### Calculated ionisation energy and minimum direct gap of sheets that contain bismuth

We calculated the ionisation energy and minimum direct gap of 9 sheets that contain bismuth at the r2SCAN level with GPAW. The values are listed in the table below. Structural relaxation had been carried out with PBE before the present calculations.

```
crystal    ionisation energy (eV)  minimum direct gap (eV)
PbBi2Te4                      5.7                     1.49
Bi2S3                         6.7                     1.73
InGeBiSe4                     5.9                     1.09
GaGeBiSe4                     5.6                     0.79
Bi2Se2S                       6.3                     1.49
Bi2TeSe2                      6.2                     1.58
GeBiSbSe4                     5.7                     1.18
Bi2Te2Se                      5.7                     1.43
Bi2Se3                        6.2                     1.52
```

The ionisation energy and the minimum direct gap are positively correlated in this set, in that a higher ionisation energy usually goes together with a larger minimum direct gap. InGeBiSe4 and PbBi2Te4 depart from this trend: InGeBiSe4 has the higher ionisation energy (5.9 eV against 5.7 eV), yet its minimum direct gap is smaller (1.09 eV against 1.49 eV). Bi2S3 shows the highest ionisation energy of all entries, 6.7 eV. At the other end of the range lies GaGeBiSe4, with 5.6 eV.